### Calculated volume per atom and band gap of crystals that contain cerium

Below are 6 crystals that contain cerium. Their volume per atom and band gap were calculated with r2SCAN. The program was the unnamed code. The mean atomic mass comes from the formula alone. No calculation was needed for it.

| crystal | volume per atom (Å³) | mean atomic mass (u) | band gap (eV) |
|---|---|---|---|
| Ce2CuO4 (I4/mmm) | 13.4 | 58.3 | 0.00 |
| Ba2CeRuO6 (Fm-3m) | 15.0 | 61.2 | 0.00 |
| CeS (rock salt) | 23.0 | 86.1 | 0.00 |
| CeSnO4 (P4/mmm) | 12.2 | 53.8 | 1.17 |
| CeSnO4 (P4/nmm) | 12.2 | 53.8 | 1.34 |
| CeO2 (fluorite) | 13.4 | 57.4 | 2.20 |

Compare the band gap with the mean atomic mass. Where the band gap is larger, the mean atomic mass tends to be lower. The tendency does not hold for CeO2 and CeSnO4 (P4/mmm). The band gap of CeO2 is 2.20 eV, that of CeSnO4 (P4/mmm) is 1.17 eV. The mean atomic mass of CeO2 is 57.4 u, that of CeSnO4 (P4/mmm) is 53.8 u, so it is higher for CeO2.